The table lists gap between filled and empty levels, defect formation energy, outward shift of the neighbours and maximum atomic spin moment for 6 point defects in crystals that contain bismuth, calculated with PBE+D3(BJ) in VASP 6.6.1.

| crystal | crystal structure | defect | gap between filled and empty levels (eV) | defect formation energy (eV) | mean outward shift of neighbours (Å) | max. spin moment of an atom (μB) |
|---|---|---|---|---|---|---|
| MnBi2Te2Se2 | R-3m | Se vacancy, cell of 27 atoms | 0.047 | 2.59 | -0.017 | 4.3 |
| MnBi2Te4 | R-3m | Te vacancy (next to 3 Bi), cell of 27 atoms | 0.043 | 1.52 | -0.198 | 4.2 |
| BiSBr | Pnma | S-on-Br antisite, cell of 24 atoms | 0.288 | 2.13 | -0.085 | 0.4 |
| BiSeI | Pnma | Bi vacancy, cell of 23 atoms | 0.000 | 2.77 | -0.556 | 0.3 |
| PbBi4Te7 | P-3m1 | Pb-on-Te antisite (site 4 of 4), cell of 36 atoms | 0.000 | 1.95 | 0.001 | 0.2 |
| NaBiAsBr | R3m | As vacancy, cell of 27 atoms | 0.000 | 1.81 | -0.099 | 0.1 |

Crystals with a larger gap between filled and empty levels mostly have a larger maximum atomic spin moment. Compared with the Se vacancy in MnBi2Te2Se2, the S-on-Br antisite in BiSBr has the larger gap between filled and empty levels (0.288 eV against 0.047 eV), yet its maximum atomic spin moment of 0.4 μB is smaller than the 4.3 μB of the Se vacancy in MnBi2Te2Se2.